For 11 crystals of three elements, the longitudinal speed of sound, volume per atom and transverse speed of sound were calculated with PBE in Quantum ESPRESSO 7.5 and collected in the table below.

```
crystal     structure  longitudinal speed of sound (km/s)  volume per atom (Å³)  transverse speed of sound (km/s)
KNa3Te2         P-4m2                               3.161                  36.3                               1.7
HfNiPb   half-Heusler                               4.047                  20.1                               2.3
Na4H3I          Pm-3m                               4.083                  23.1                               2.4
SiGeSn2           R3m                               4.367                  29.0                               2.6
GaInP2           P3m1                               5.124                  23.6                               3.0
CdAs2O6         P-31m                               5.993                  11.8                               3.2
MgCdO2         P4/mmm                               6.166                  12.0                               3.3
TaNbP2           Imm2                               6.309                  15.9                               3.6
ScH2F          P4/mmm                               7.139                  15.4                               3.9
Sc2InN3         P-3m1                               7.714                  12.0                               4.5
AlGa2N3          P3m1                               7.988                  11.4                               4.6
```

Crystals with a higher longitudinal speed of sound tended to have a smaller volume per atom. The tendency did not hold for ScH2F and CdAs2O6. With a higher longitudinal speed of sound (7.139 km/s against 5.993 km/s), ScH2F nevertheless had the larger volume per atom of the two (15.4 Å³ against 11.8 Å³).